**Summary of Debye temperature, Young's modulus, Poisson's ratio and lattice parameter a across crystals of the Cu3Au type**

Calculated Debye temperature, Young's modulus, Poisson's ratio and lattice parameter a for 6 crystals of the Cu3Au type are tabulated here. Method: PET-MAD-S 1.6, program: UPET.

```
crystal,elastic Debye temperature (K),Young's modulus (GPa),Poisson's ratio,a (Å)
Cu3Au,283.0,131,0.33,3.744
Cu3Pd,337.2,144,0.32,3.670
LuPd3,271.5,140,0.31,4.052
ScPd3,335.6,160,0.30,3.974
Ag3Pd,222.8,84,0.36,4.060
Au3Pd,170.4,80,0.39,4.088
```

- Au3Pd has the highest Poisson's ratio (0.39), ScPd3 the lowest (0.30).
- As a rule, though not without exceptions, a crystal with a higher Young's modulus has a lower Poisson's ratio.
- The comparison between Cu3Pd and LuPd3 breaks the pattern. The Young's modulus is 144 GPa for Cu3Pd and 140 GPa for LuPd3, but the Poisson's ratio of Cu3Pd, 0.32, is higher than the 0.31 found for LuPd3.
- The Poisson's ratio grows steadily down the group: Cu3Pd 0.32, Ag3Pd 0.36, Au3Pd 0.39.